This table holds calculated effective electron mass and band gap for 8 crystals of space group C2/m. The method is PBEsol, the program VASP. Band gaps calculated with PBEsol are usually smaller than measured ones.

\begin{tabular}{lrr}
\hline
crystal & electron mass (mₑ) & band gap (eV) \\
\hline
BiSbTe2Se2 & 0.20 & 0.3 \\
MgZn2CdSn2O8 & 0.19 & 0.5 \\
InSbOF5 & 0.38 & 0.6 \\
YGa3Cu4O8 & 0.48 & 0.9 \\
Na3InCo2O6 & 1.97 & 0.9 \\
Li4MgCdO4 & 0.46 & 1.2 \\
LiZr2SbO6 & 0.79 & 2.3 \\
Sr2WO5 & 0.73 & 2.8 \\
\hline
\end{tabular}

The effective electron mass ranges from 0.19 mₑ for MgZn2CdSn2O8 to 1.97 mₑ for Na3InCo2O6. As a rule, where the effective electron mass is larger, the band gap is larger too. Na3InCo2O6 and Sr2WO5 run against this: Na3InCo2O6 has the larger effective electron mass (1.97 mₑ against 0.73 mₑ), yet its band gap is smaller (0.9 eV against 2.8 eV).